### A table of net spin moment per atom, density of states near the Fermi level and degree of spin polarisation near the Fermi level for crystals of space group P4/mmm

The table below lists the net spin moment per atom, density of states near the Fermi level and degree of spin polarisation near the Fermi level of 6 crystals of space group P4/mmm, calculated with PBEsol+U in VASP. The structures used here come from an earlier relaxation with PBEsol, a different method. The formula alone determines the mean atomic mass, so that column is not a result of the calculations.

```
crystal,net moment per atom (μB),DOS within 0.2 eV of the Fermi level (states/eV per atom),mean atomic mass (u),degree of spin polarisation (%)
Sr2NbRuO6,0.07,0.28,46.52,5
Sr2TiVO6,0.10,0.20,37.00,100
Sr2VCrO6,0.30,0.18,37.42,100
Sr2VCoO6,0.20,0.11,38.11,71
FeHgPb2O4,0.50,0.07,91.85,94
Ba2NbFeO6,0.50,0.04,51.94,53
```

The 3 crystals that contain vanadium have a mean net spin moment per atom of 0.20 μB, the others one of 0.36 μB. There is a clear tendency in the table. Crystals whose density of states near the Fermi level is higher usually have a net spin moment per atom that is smaller. One pair that goes against it is Sr2VCrO6 (density of states near the Fermi level 0.18 states/eV per atom, net spin moment per atom 0.30 μB) and Sr2VCoO6 (density of states near the Fermi level 0.11 states/eV per atom, net spin moment per atom 0.20 μB). Sr2VCrO6 has the higher density of states near the Fermi level, yet its net spin moment per atom is larger.